# Density, effective hole mass and volume per atom for a set of crystals that contain aluminium

This table gives the density, effective hole mass and volume per atom of 10 crystals that contain aluminium, as obtained from PBEsol calculations carried out in Quantum ESPRESSO.

| crystal | structure | density (g/cm³) | hole mass (mₑ) | volume per atom (Å³) |
|---|---|---|---|---|
| AlIn4SbAs2P2 | C2 | 5.1 | 0.1 | 26.861 |
| Al2GaSb2As | Cm | 4.6 | 0.1 | 26.839 |
| ScAlIn2As4 | P3m1 | 4.7 | 0.2 | 26.768 |
| Al3InAs4 | R3m | 4.3 | 0.2 | 24.144 |
| Al4GaAs3P2 | I-4m2 | 3.5 | 0.2 | 21.819 |
| Al2Ga5InP8 | I-4 | 3.8 | 0.2 | 20.753 |
| BaAlGeH | P3m1 | 4.8 | 0.6 | 20.697 |
| SrAlGeH | P3m1 | 4.2 | 0.6 | 18.722 |
| BaZrAl2O6 | P2_1/c | 4.6 | 1.4 | 13.621 |
| TaNbAl2Pb4O12 | I4/mmm | 9.2 | 0.5 | 12.140 |

In most cases, a larger effective hole mass goes together with a smaller volume per atom. The trend does not hold for BaAlGeH and TaNbAl2Pb4O12. Although BaAlGeH has the larger effective hole mass of the two (0.6 mₑ against 0.5 mₑ), its volume per atom is larger than that of TaNbAl2Pb4O12 (20.697 Å³ against 12.140 Å³).